This table holds elastic constant C11, longitudinal speed of sound, formation energy and elastic constant C12 for 14 crystals of space group P3m1 that contain nitrogen. The calculations used PET-OMat-S as implemented in UPET.

| crystal | C11 (GPa) | longitudinal speed of sound (km/s) | formation energy (eV/atom) | C12 (GPa) |
|---|---|---|---|---|
| Al8P3N5 | 197.49 | 8.2 | -0.8685 | 64 |
| YScAlN3 | 342.81 | 8.2 | -1.5172 | 127 |
| ZrTi3Nb2N6 | 416.64 | 8.1 | -1.4822 | 155 |
| ZnSiN2 | 291.17 | 7.8 | -0.5220 | 110 |
| ZrCr2MoN4 | 342.57 | 7.7 | -0.6831 | 98 |
| AlMoN2 | 282.66 | 7.4 | -0.7052 | 194 |
| HfMoCN | 545.46 | 6.9 | -0.6908 | 165 |
| AlGa2PN2 | 199.05 | 6.8 | -0.3982 | 64 |
| TaW2CN2 | 627.65 | 6.3 | -0.4825 | 208 |
| AlIn2P2N | 128.37 | 5.3 | -0.1678 | 49 |
| Ta3NbN2 | 358.49 | 5.1 | -0.8286 | 157 |
| HfTa2CrN4 | 262.34 | 5.0 | -0.8272 | 168 |
| Ga2InAsN2 | 147.42 | 5.0 | -0.0915 | 71 |
| InSbAsN | 76.86 | 3.6 | 0.3523 | 69 |

Of all crystals here, InSbAsN has the highest formation energy (0.3523 eV/atom) and YScAlN3 the lowest formation energy (-1.5172 eV/atom). The formation energy and the longitudinal speed of sound mostly run against each other: a higher formation energy usually means a lower longitudinal speed of sound. The trend fails for ZnSiN2 and Ta3NbN2. ZnSiN2 has the higher formation energy of the two, -0.5220 eV/atom against -0.8286 eV/atom. Still, its longitudinal speed of sound is higher, at 7.8 km/s against 5.1 km/s. A further case is AlGa2PN2 against HfTa2CrN4. With -0.3982 eV/atom, AlGa2PN2's formation energy is higher than the -0.8272 eV/atom of HfTa2CrN4. Even so, AlGa2PN2's longitudinal speed of sound of 6.8 km/s is higher than the 5.0 km/s of HfTa2CrN4. For the 3 crystals that contain indium, the formation energy averages 0.0310 eV/atom. The remaining crystals average -0.8187 eV/atom.